We take 9 sulfur-doped crystals and compare their distance to the site's neighbours and substitution energy, calculated with PBEsol using VASP 6.6.1.

| crystal | crystal structure | defect | mean distance to neighbours (Å) | substitution energy (eV) |
|---|---|---|---|---|
| GaIn3As4 | Amm2 | S-doped, cell of 32 atoms | 2.64 | -0.176 |
| Al2AsP | R3m | S-doped, +1.2% biaxial strain in the (0001) plane, cell of 28 atoms | 2.44 | -0.069 |
| ZrOsP | P-62m | S-doped, cell of 27 atoms | 2.56 | 1.089 |
| Ti2InN | P6_3/mmc | S-doped, cell of 32 atoms | 2.26 | 2.040 |
| Ga3AsP2 | P3m1 | S-doped, cell of 24 atoms | 2.46 | 0.434 |
| Ge3Sn3N8 | P-6 | S-doped, cell of 28 atoms | 2.46 | 0.955 |
| AlIn3As2P2 | Cmm2 | S-doped, cell of 32 atoms | 2.59 | 0.101 |
| Li3PO4 | Pmn2_1 | S-doped, cell of 32 atoms | 2.00 | 3.862 |
| ZrTaCN | P4/mmm | S-doped, cell of 32 atoms | 2.44 | 2.668 |

The highest substitution energy belongs to S-doped Li3PO4, at 3.862 eV, and the lowest substitution energy to S-doped GaIn3As4, at -0.176 eV. A larger distance to the site's neighbours usually comes with a lower substitution energy here, with some exceptions. Take S-doped ZrOsP and S-doped Al2AsP: the distance to the site's neighbours is larger for S-doped ZrOsP (2.56 Å against 2.44 Å), but the substitution energy is higher (1.089 eV against -0.069 eV).